## Crystals of space group Fm-3m that contain chlorine: lattice parameter a and longitudinal speed of sound

The table lists the lattice parameter a and longitudinal speed of sound of 12 crystals of space group Fm-3m that contain chlorine. All values were calculated with MACE-MPA-0 in MACE 0.3.16.

```
crystal   a (Å)  longitudinal speed of sound (km/s)
Cs2WCl6   10.68                                1.70
Cs2HfCl6  10.79                                1.81
Cs2MoCl6  10.78                                1.83
Cs2TiCl6  10.60                                2.09
Cs2PbCl6  10.95                                2.12
Li6CdCl8  10.46                                4.69
Li6ZnCl8  10.36                                4.86
Li6NiCl8  10.29                                4.90
Li6FeCl8  10.36                                4.93
CaLi6Cl8  10.53                                5.09
Li6MnCl8  10.43                                5.18
Li6MgCl8  10.39                                5.20
```

The longitudinal speed of sound ranges from 1.70 km/s for Cs2WCl6 to 5.20 km/s for Li6MgCl8. Where the lattice parameter a is larger, the longitudinal speed of sound is mostly lower. Cs2PbCl6 has a larger lattice parameter a than Cs2WCl6, at 10.95 Å against 10.68 Å. Yet its longitudinal speed of sound is higher, at 2.12 km/s against 1.70 km/s. Split the table into the 5 crystals that contain caesium and the rest. The mean longitudinal speed of sound is 1.91 km/s for the first group and 4.98 km/s for the second.